Maximum shift of a host atom, gap between filled and empty levels, defect formation energy and outward shift of the neighbours of point defects in crystals that contain nitrogen

The table below lists 7 point defects in crystals that contain nitrogen with their maximum shift of a host atom, gap between filled and empty levels, defect formation energy and outward shift of the neighbours, all calculated with LDA in VASP 6.6.1.

| crystal | crystal structure | defect | max. shift of a host atom (Å) | gap between filled and empty levels (eV) | defect formation energy (eV) | mean outward shift of neighbours (Å) |
|---|---|---|---|---|---|---|
| MgGeN2 | Pna2_1 | Mg vacancy, cell of 31 atoms | 0.2 | 0.00 | 7.11 | 0.169 |
| Si9Ge3N16 | P1 | N vacancy (site 8 of 16), cell of 27 atoms | 0.3 | 0.18 | 6.01 | -0.094 |
| ScAlInN3 | P3m1 | In vacancy, cell of 23 atoms | 0.1 | 0.00 | 4.55 | 0.094 |
| YScN2 | C2/m | N vacancy (next to 2 Sc and 4 Y), cell of 23 atoms | 0.1 | 0.00 | 3.88 | 0.056 |
| Al5GaN6 | Cm | Ga-on-Al antisite (site 1 of 5), cell of 36 atoms | 0.1 | 3.81 | 1.90 | 0.043 |
| Ga7InN8 | P3m1 | In-on-Ga antisite (site 7 of 7), cell of 48 atoms | 0.2 | 0.94 | 1.47 | 0.156 |
| Ga3AlN4 | P3m1 | Al-on-Ga antisite (site 3 of 3), cell of 32 atoms | 0.0 | 2.65 | -1.84 | -0.039 |

There is a general tendency for the gap between filled and empty levels to be smaller in crystals whose defect formation energy is higher. Not every pair follows this. Although the N vacancy in Si9Ge3N16 has a higher defect formation energy than the N vacancy in YScN2 (6.01 eV against 3.88 eV), its gap between filled and empty levels is larger (0.18 eV against 0.00 eV). If we separate out the 3 crystals that contain gallium, their gap between filled and empty levels averages 2.47 eV. For the rest, the average is 0.04 eV. The defects are neutral, and their energies refer to atoms exchanged with the pure elements.